Calculations with PBE in VASP 6.6.1 give the volume per atom and formation energy of the 14 crystals of space group P6_3mc collected in the table. Unlike the other columns, the mean atomic mass was not calculated but taken from the formula.

| crystal | volume per atom (Å³) | formation energy (eV/atom) | mean atomic mass (u) |
|---|---|---|---|
| SiPb3 | 37.10 | 0.40 | 162 |
| LaAuSn | 26.52 | -0.88 | 152 |
| HgCdTe2 | 36.61 | -0.30 | 142 |
| YAuGe | 21.20 | -0.85 | 120 |
| La8MnGa3 | 29.46 | -0.28 | 115 |
| PrY7MnIn3 | 28.23 | -0.27 | 97 |
| SiSn3 | 32.15 | 0.12 | 96 |
| AuGeN | 16.32 | 0.34 | 95 |
| La3Ni8Sn4 | 18.16 | -0.45 | 91 |
| ZnCdSe2 | 26.69 | -0.64 | 84 |
| SiGe3 | 22.81 | 0.02 | 61 |
| NbGaC2 | 13.75 | 0.30 | 47 |
| Na3Mg3FeGe4 | 21.88 | -0.05 | 44 |
| Sc3GaN4 | 13.07 | -1.37 | 33 |

In this table, volume per atom and formation energy show no clear relation to each other. In the series SiGe3 0.02 eV/atom, SiSn3 0.12 eV/atom, SiPb3 0.40 eV/atom, only one element changes, moving down its group, and the formation energy rises at each step. Among the crystals listed, 3 contain silicon. Their formation energy averages 0.18 eV/atom, compared with -0.40 eV/atom for the others. Of all the crystals listed, SiPb3 has the highest formation energy (0.40 eV/atom) and Sc3GaN4 the lowest (-1.37 eV/atom).